This covers 11 films with (100) faces. For each one the table gives density of states near the Fermi level and work function, calculated with r2SCAN in VASP. Before these runs, the structures were relaxed with a different method, LDA.

| crystal | crystal structure | film | DOS within 0.2 eV of the Fermi level (states/eV per atom) | work function (eV) |
|---|---|---|---|---|
| PdPt(100) | P4/nmm | 5.5 Å | 1.83 | 5.2 |
| Pd4S(100) | P-42_1c | 5.1 Å | 0.95 | 5.1 |
| Fe2Ni3(100) | C2/m | 10.6 Å | 0.81 | 4.4 |
| VO2(100) | P4_2/mnm | 11.3 Å | 0.62 | 5.7 |
| ZrHf3N4(100) | Imm2 | 7.8 Å | 0.53 | 4.1 |
| TiTaAl4(100) | P2/m | 6.0 Å | 0.50 | 4.2 |
| LaPd2Sb2(100) | P4/nmm | 9.2 Å | 0.47 | 4.2 |
| LuNi2B2C(100) | I4/mmm | 6.8 Å | 0.44 | 4.3 |
| InPd2As(100) | Pmn2_1 | 5.3 Å | 0.41 | 4.5 |
| Al8Co3(100) | C2/m | 8.1 Å | 0.40 | 4.0 |
| Ta5VC6(100) | C2/m | 19.8 Å | 0.29 | 3.5 |

Work function and density of states near the Fermi level tend to go together. Where the work function is larger, the density of states near the Fermi level is usually higher too. It doesn't hold for every pair. InPd2As(100) has a work function of 4.5 eV and ZrHf3N4(100) one of 4.1 eV. Still, the density of states near the Fermi level of InPd2As(100) (0.41 states/eV per atom) is lower than that of ZrHf3N4(100) (0.53 states/eV per atom). For work function, VO2(100) is at the top with 5.7 eV. Ta5VC6(100) is at the bottom with 3.5 eV.